Calculated volume per atom and density for crystals that contain chlorine

The table below lists the volume per atom and density of 8 crystals that contain chlorine, calculated with PBE in VASP. The mean atomic mass needs no calculation of this kind, since it is fixed by the formula of each crystal.

| crystal | structure | volume per atom (Å³) | density (g/cm³) | mean atomic mass (u) |
|---|---|---|---|---|
| KCl | P6_3/mmc | 39.8 | 1.6 | 37.27 |
| Ni3Cl | Cu3Au type | 12.4 | 7.1 | 52.88 |
| ZrBr2Cl | P6/mmm | 35.7 | 3.3 | 71.62 |
| WCl | Cmmm | 16.9 | 10.8 | 109.65 |
| Ge7Cl | P6/mmm | 36.1 | 3.1 | 67.98 |
| Hf2BeCl | P-6m2 | 17.6 | 9.5 | 100.36 |
| LiCl2 | P6/mmm | 23.7 | 1.8 | 25.95 |
| TaCl3F | C2/m | 28.2 | 3.6 | 61.26 |

- There is a broad tendency for the volume per atom to move opposite to the density, so that a higher density mostly comes with a smaller volume per atom.
- Compare ZrBr2Cl with LiCl2. The former has the higher density, 3.3 g/cm³ against 1.8 g/cm³, but its volume per atom is larger, 35.7 Å³ against 23.7 Å³.
- Although ZrBr2Cl has the larger volume per atom, it is the denser of the two because its atoms are heavier on average, at 71.62 u against 25.95 u for LiCl2.
- At 39.8 Å³, the volume per atom of KCl is the largest listed, whereas that of Ni3Cl, at 12.4 Å³, is the smallest.